A comparison of mean nearest-neighbour distance and density in crystals that contain germanium

Using MACE with MACE-MPA-0+D3(BJ), the mean nearest-neighbour distance and density were calculated for 19 crystals that contain germanium, and the results are collected in the table below. The mean atomic mass in the table is not a result of the calculations. It follows directly from the formula of each crystal.

| crystal | structure | mean nearest-neighbour distance (Å) | mean atomic mass (u) | density (g/cm³) |
|---|---|---|---|---|
| LiGeBO4 | I-4 | 1.60 | 22 | 3.608 |
| Si3GeN4O2 | P1 | 1.69 | 24 | 3.292 |
| SiGeO4 | P-42_1m | 1.80 | 27 | 5.230 |
| K2GeF6 | P-3m1 | 2.06 | 29 | 3.387 |
| SiGe3O8 | C2 | 1.71 | 31 | 3.526 |
| SiGe3O8 | Pmmm | 1.85 | 31 | 5.671 |
| Si2GeSnO8 | Imm2 | 1.81 | 31 | 5.507 |
| SiGeN2 | R3m | 1.81 | 32 | 4.106 |
| GeSnF8 | C2/m | 1.87 | 34 | 4.123 |
| ZrTiGe2O8 | P2 | 1.92 | 34 | 4.819 |
| GeO2 | P3_221 | 1.76 | 35 | 4.205 |
| SrTiGeO5 | P2_1/c | 1.87 | 36 | 4.628 |
| HfTi2GeO8 | Pmm2 | 1.90 | 40 | 5.661 |
| Co4Si3Ge | R3 | 2.31 | 49 | 7.537 |
| Hf4SiGeSn2O16 | P-4m2 | 1.87 | 55 | 7.352 |
| Rb2GeS3 | C2/m | 2.57 | 57 | 3.086 |
| SiGe2Pb3Cl18 | R32 | 2.37 | 60 | 3.156 |
| GePbP2 | R3m | 2.42 | 85 | 5.436 |
| Rb3Ge3I6Br2Cl | Cm | 2.86 | 95 | 4.064 |

Looking at the mean nearest-neighbour distance, the two ends of the range are Rb3Ge3I6Br2Cl with 2.86 Å and LiGeBO4 with 1.60 Å. Crystals with a higher mean atomic mass mostly have a larger mean nearest-neighbour distance as well, although this is a tendency and not a strict rule. An exception is GeO2: its mean atomic mass is higher than that of K2GeF6 (35 u against 29 u), yet its mean nearest-neighbour distance is smaller (1.76 Å against 2.06 Å).